## Densities of states near the Fermi level of crystals of three elements

For 15 crystals of three elements I have put together the densities of states near the Fermi level below. None of these numbers are measured. They come from HSE06 calculations run in VASP. The structures were not relaxed with the same method. That step had been done with r2SCAN beforehand. Only the mean atomic mass is not a calculated value here. It is taken from the formula of each crystal.

| crystal | mean atomic mass (u) | DOS within 0.2 eV of the Fermi level (states/eV per atom) |
|---|---|---|
| BaNbO3 (cubic perovskite) | 55.6 | 0.21 |
| Hf4CN (Cmmm) | 123.3 | 0.31 |
| Pt2TeSe (P4/mmm) | 149.2 | 0.37 |
| Ca2NbO4 (I4/mmm) | 33.9 | 0.27 |
| Pd2SiGe (P2_1) | 78.4 | 0.20 |
| Pt2SeS (P4/mmm) | 125.3 | 0.36 |
| Hf3GaN2 (Immm) | 105.5 | 0.20 |
| Al4CuRh (C2/m) | 45.7 | 0.22 |
| TiIrSi (P-62m) | 89.4 | 0.36 |
| Al4NiCu (C2/m) | 38.4 | 0.32 |
| MgHg3O4 (Cmmm) | 86.3 | 0.06 |
| LuAuSi (P-6m2) | 133.3 | 0.16 |
| Cu4TeSe5 (I4/m) | 77.7 | 0.43 |
| Cd4HgO5 (I4/m) | 73.0 | 0.06 |
| InNiBi (half-Heusler) | 127.5 | 0.32 |

Pd2SiGe and Cu4TeSe5 have nearly the same mean atomic mass (78.4 u and 77.7 u), but their density of states near the Fermi level differs clearly: 0.20 states/eV per atom against 0.43 states/eV per atom. Knowing the mean atomic mass of a crystal here tells you little about its density of states near the Fermi level.